# Results for sheets that contain sulfur, mean nearest-neighbour distance, layer spacing, band gap and energy above the bulk

The table below lists the mean nearest-neighbour distance, layer spacing, band gap and energy above the bulk of 9 sheets that contain sulfur, all calculated with rev-vdW-DF2 in VASP 6.6.1.

| crystal | form | mean nearest-neighbour distance (Å) | layer spacing (Å) | band gap (eV) | energy above the bulk (J/m²) |
|---|---|---|---|---|---|
| ZrSO | 3 layers | 2.28 | 5.1932 | 0.000 | 0.7 |
| HgSnS2 | 3 layers | 2.61 | 7.7046 | 0.000 | 1.2 |
| HfTaSe2S2 | 2 layers | 2.53 | 6.0586 | 0.000 | 0.4 |
| NbS2 | 5 layers | 2.48 | 6.0491 | 0.000 | 0.4 |
| CdSnS2 | 3 layers | 2.56 | 7.6934 | 0.382 | 0.3 |
| WMoTe3S | 2 layers | 2.57 | 7.0014 | 0.637 | 0.4 |
| SrBiS2F | 2 layers | 2.57 | 13.9815 | 0.675 | 0.6 |
| ZrSn2S6 | 2 layers | 2.57 | 5.8969 | 0.826 | 0.3 |
| WS3 | 2 layers | 2.22 | 5.7256 | 0.989 | 0.3 |

As a rough rule in this table, the mean nearest-neighbour distance is larger for crystals whose layer spacing is larger, although not every pair follows it. One pair that goes against the trend is HfTaSe2S2 and ZrSn2S6. The layer spacing is 6.0586 Å for HfTaSe2S2 and 5.8969 Å for ZrSn2S6, while the mean nearest-neighbour distance is 2.53 Å and 2.57 Å, so the mean nearest-neighbour distance of HfTaSe2S2 is smaller despite its larger layer spacing. Of all the entries, HgSnS2 shows the largest mean nearest-neighbour distance (2.61 Å) and WS3 the smallest (2.22 Å).